## Computed densities of states near the Fermi level of selected crystals of three elements

For 10 crystals of three elements, the table reports the densities of states near the Fermi level, computed at the r2SCAN+rVV10 level in VASP. The geometries used here were obtained from an earlier relaxation with rev-vdW-DF2. The mean atomic mass is determined by the formula and is therefore independent of the method used.

| crystal | mean atomic mass (u) | DOS within 0.2 eV of the Fermi level (states/eV per atom) |
|---|---|---|
| LiFeH4 (Cmmm) | 11.14 | 0.104 |
| FeBN2 (P-6m2) | 23.67 | 0.385 |
| Si4GeC5 (R3m) | 24.50 | 0.157 |
| Si4GeC3 (R3m) | 27.63 | 0.217 |
| Co2NF (R3m) | 37.72 | 0.288 |
| PtMoS4 (P2/m) | 69.88 | 0.526 |
| Ga2SbCl (P-6m2) | 74.16 | 0.227 |
| Sc2Ge2Te5 (R3m) | 97.02 | 0.187 |
| Cd2TeSe (P4/nmm) | 107.85 | 0.215 |
| CdPbSe2 (Cm) | 119.39 | 0.052 |

Of the crystals listed, PtMoS4 has the highest density of states near the Fermi level (0.526 states/eV per atom) and CdPbSe2 the lowest (0.052 states/eV per atom). In this table, the mean atomic mass and the density of states near the Fermi level show no clear relation.